### Computed change in volume per atom, distance to the site's neighbours and maximum atomic spin moment for point defects in crystals that contain silicon

For 8 point defects in crystals that contain silicon, the change in volume per atom, distance to the site's neighbours and maximum atomic spin moment come from calculations with PBEsol in VASP 6.6.1. The table collects them.

```
crystal    crystal structure                      defect  change in volume (%)  mean distance to neighbours (Å)  max. spin moment of an atom (μB)
Si2GeN4                   Pm                     6.25% S                   5.0                             2.15                             0.089
Al2SiO5                 Pnma  Cd-doped, cell of 32 atoms                   2.4                             2.09                             0.173
SiO2                  P3_221                     11.1% B                  −3.7                             1.47                             0.199
SiGeO4                C222_1  Bi-doped, cell of 24 atoms                   7.5                             2.11                             0.234
FeSi                   P2_13                    6.25% Co                   0.0                             2.52                             0.250
ZrCoNiSi2              I-4m2  Ta-doped, cell of 25 atoms                  −1.4                             2.94                             0.313
NbMnSi                 P-62m                    16.7% Ga                   0.9                             2.48                             0.578
Mn2SiS4                 Pnma  Au-doped, cell of 28 atoms                  −0.1                             2.66                             4.292
```

Of all crystals in the table, Ta-doped ZrCoNiSi2 has the largest distance to the site's neighbours and SiO2 with 11.1% B the smallest. In general, a larger maximum atomic spin moment goes with a larger distance to the site's neighbours. SiO2 with 11.1% B and Si2GeN4 with 6.25% S break the tendency. With 0.199 μB, SiO2 with 11.1% B has a larger maximum atomic spin moment than Si2GeN4 with 6.25% S, which has 0.089 μB. Yet the distance to the site's neighbours of SiO2 with 11.1% B, 1.47 Å, is smaller than that of Si2GeN4 with 6.25% S, 2.15 Å. The 3 crystals that contain oxygen have a mean distance to the site's neighbours of 1.89 Å. The others have a mean of 2.55 Å.